Computed density and elastic constant C11, crystals that contain cobalt

Below are calculated values of density and elastic constant C11 for 7 crystals that contain cobalt. All calculations used MEAM in LAMMPS 22 Jul 2025.

| crystal | structure | density (g/cm³) | C11 (GPa) |
|---|---|---|---|
| CoCu2 | fluorite | 7.363 | 162.2 |
| Mn4FeCo3 | P4/mmm | 8.148 | 181.8 |
| Al5CoNi4 | P4/mmm | 5.981 | 232.4 |
| MnFe2Co9 | P4/mmm | 8.555 | 271.0 |
| CoCu | P-3m1 | 8.858 | 285.4 |
| Co3Ni | Cu3Au type | 8.889 | 308.1 |
| Co7Ni | Fm-3m | 8.872 | 308.6 |

The density ranges from 5.981 g/cm³ for Al5CoNi4 to 8.889 g/cm³ for Co3Ni. Crystals with a higher elastic constant C11 mostly have a higher density as well. Al5CoNi4 departs from the tendency relative to CoCu2: a higher elastic constant C11 (232.4 GPa against 162.2 GPa) with a lower density (5.981 g/cm³ against 7.363 g/cm³).